**Table of formation energy and mean nearest-neighbour distance for crystals of three elements**

The table below lists the formation energy and mean nearest-neighbour distance of 15 crystals of three elements, calculated with PET-OMat-S in UPET 0.3.1.

| crystal | formation energy (eV/atom) | mean nearest-neighbour distance (Å) |
|---|---|---|
| GaBSb2 (R3m) | 0.292 | 2.403 |
| Mg2PdPt (Heusler) | -0.794 | 2.752 |
| Ti2NbAl5 (Pmm2) | -0.400 | 2.753 |
| Cu4AgPt (Cm) | -0.019 | 2.572 |
| Li4PCl (R-3m) | -1.026 | 2.452 |
| Ca2Sn3Pb3 (P-4m2) | -0.345 | 3.429 |
| MnFeCo2 (P4/mmm) | -0.060 | 2.478 |
| La2ZnPt (P4/mmm) | -0.697 | 3.198 |
| ZrMoN2 (P-6) | -1.032 | 2.110 |
| Cu6PtRh (P-6m2) | -0.037 | 2.595 |
| Na2MnCl4 (Pbam) | -1.669 | 2.623 |
| MgAs2P2 (P2_1/c) | -0.237 | 2.380 |
| Cd5Te4S (I4/mmm) | -0.302 | 2.882 |
| ZrSiS4 (R-3m) | -0.496 | 2.457 |
| YIn3N4 (Cmmm) | -0.261 | 2.357 |

Reading down the formation energy column, the highest value is that of GaBSb2, 0.292 eV/atom, and the lowest value is that of Na2MnCl4, -1.669 eV/atom. The mean nearest-neighbour distance and the formation energy show no clear relation in this table. Although the mean nearest-neighbour distance of Cu4AgPt (2.572 Å) nearly equals that of Na2MnCl4 (2.623 Å), the formation energy differs clearly, -0.019 eV/atom for Cu4AgPt and -1.669 eV/atom for Na2MnCl4.